## Table of volume per atom and minimum optical phonon frequency for a set of crystals that contain oxygen

For 13 crystals that contain oxygen, the volume per atom and minimum optical phonon frequency have been calculated with SevenNet-l3i5, using SevenNet 0.13.0. The results are collected in the table below.

```
crystal     structure  volume per atom (Å³)  min. optical phonon at Γ (cm⁻¹)
Al2Ga2GeO8       C2/m                  10.6                           110.05
Pb2TeO5          C2/m                  18.6                           -40.40
In3Cu5O4           C2                  16.2                           -42.77
La5AlO9          P3m1                  15.5                          -249.54
Ta3CrO8          Immm                  12.1                            74.36
AlInCdO4         Imma                  12.6                            99.43
CaLaScO4         I4mm                  15.3                          -194.64
Zr2HfPb3O9     P4/mmm                  14.7                          -130.18
W3MoO12            P4                  14.4                           -95.69
Mg2Hf3O8       P6_3mc                  12.6                            58.28
SrCeCuO4         I4mm                  13.4                          -120.43
Sr2ZrHfO6        I4/m                  14.2                           -89.35
Mg4Zn3O7           Cm                   9.9                           116.87
```

The values of minimum optical phonon frequency are bounded by those of Mg4Zn3O7 and La5AlO9, at 116.87 cm⁻¹ and -249.54 cm⁻¹ respectively. On the whole, minimum optical phonon frequency and volume per atom move in opposite directions across the table, although individual crystals depart from this. One departure from the trend concerns Pb2TeO5 and Zr2HfPb3O9. With a minimum optical phonon frequency of -40.40 cm⁻¹, Pb2TeO5 lies above Zr2HfPb3O9 at -130.18 cm⁻¹, but its volume per atom, 18.6 Å³, is larger than that of Zr2HfPb3O9, 14.7 Å³. A similar departure is observed when In3Cu5O4 is compared with SrCeCuO4. The minimum optical phonon frequency is higher for In3Cu5O4 (-42.77 cm⁻¹) than for SrCeCuO4 (-120.43 cm⁻¹), whereas the volume per atom of In3Cu5O4 (16.2 Å³) is larger than that of SrCeCuO4 (13.4 Å³). Any negative entry in the table of phonon frequencies should be read as an imaginary frequency. Such a value indicates that the structure, as given, is not stable.